The table lists the Fermi velocity, density of states near the Fermi level and formation energy of 7 crystals of space group P4/mmm, calculated with PW91 in GPAW 26.7.0. The mean atomic mass is not a calculated result but follows directly from the chemical formula.

```
crystal  mean Fermi velocity (×10⁵ m/s)  mean atomic mass (u)  DOS within 0.2 eV of the Fermi level (states/eV per atom)  formation energy (eV/atom)
MnGa                               5.23                 62.33                                                       0.47                      -0.111
ZrTaC2                             7.45                 74.05                                                       0.29                      -0.829
HfTaC2                             7.81                 95.87                                                       0.27                      -0.851
TaGa                               6.14                125.34                                                       0.43                      -0.089
TiTaC2                             6.69                 63.21                                                       0.30                      -0.848
AgRu                               3.52                104.47                                                       1.43                       0.639
TaMoC2                             6.65                 75.23                                                       0.48                      -0.283
```

Of all entries, the formation energy is highest for AgRu, at 0.639 eV/atom, and lowest for HfTaC2, at -0.851 eV/atom. Crystals with a higher formation energy tend to have a lower Fermi velocity. The tendency does not hold for ZrTaC2 compared with TiTaC2. Although the formation energy of ZrTaC2 is higher, -0.829 eV/atom as opposed to -0.848 eV/atom, its Fermi velocity of 7.45 ×10⁵ m/s is higher than the 6.69 ×10⁵ m/s of TiTaC2. In the series TiTaC2 -0.848 eV/atom, ZrTaC2 -0.829 eV/atom, HfTaC2 -0.851 eV/atom, where one element moves down its group, the formation energy does not change in one direction throughout.